**Crystals that contain iron: densities of states near the Fermi level**

The values of densities of states near the Fermi level in this table are calculated, not measured. They come from LDA runs in FLEUR for 15 crystals that contain iron. Structures were relaxed beforehand with PBEsol. Mean atomic masses are taken from the formulas.

| crystal | DOS within 0.2 eV of the Fermi level (states/eV per atom) | mean atomic mass (u) |
|---|---|---|
| TiFe (CsCl type) | 0.32 | 51.86 |
| FeNiBP (Pm) | 0.59 | 39.08 |
| MnFeCo (P3m1) | 1.43 | 56.57 |
| Fe2Si (P6_3/mmc) | 1.33 | 46.59 |
| Fe2CoPt2 (I4mm) | 0.96 | 112.16 |
| FeNi2Sn3 (Cmmm) | 0.61 | 88.23 |
| Sc6FeTe2 (P-62m) | 1.09 | 64.53 |
| FeCo3Cu3W (P-4m2) | 0.96 | 75.89 |
| Fe2Co2Ni (I4mm) | 1.38 | 57.65 |
| Ti2MnAl2FePd2 (P-4m2) | 0.57 | 59.17 |
| Fe3NiPtIr (P4mm) | 1.35 | 102.25 |
| LaFeS3 (cubic perovskite) | 0.83 | 58.19 |
| Fe5Ni (P-6m2) | 1.42 | 56.32 |
| Fe2Ni (antifluorite) | 1.20 | 56.79 |
| AlFe3Ge (Pm-3m) | 1.14 | 53.43 |

The density of states near the Fermi level is highest for MnFeCo, with 1.43 states/eV per atom. It is lowest for TiFe, with 0.32 states/eV per atom. Knowing the density of states near the Fermi level of a crystal in this table says little about its mean atomic mass. Fe2Si and Fe3NiPtIr match closely in density of states near the Fermi level (1.33 states/eV per atom, 1.35 states/eV per atom). Their mean atomic mass values of 46.59 u and 102.25 u do not.

These results do not settle whether each crystal can be made. Some are purely theoretical.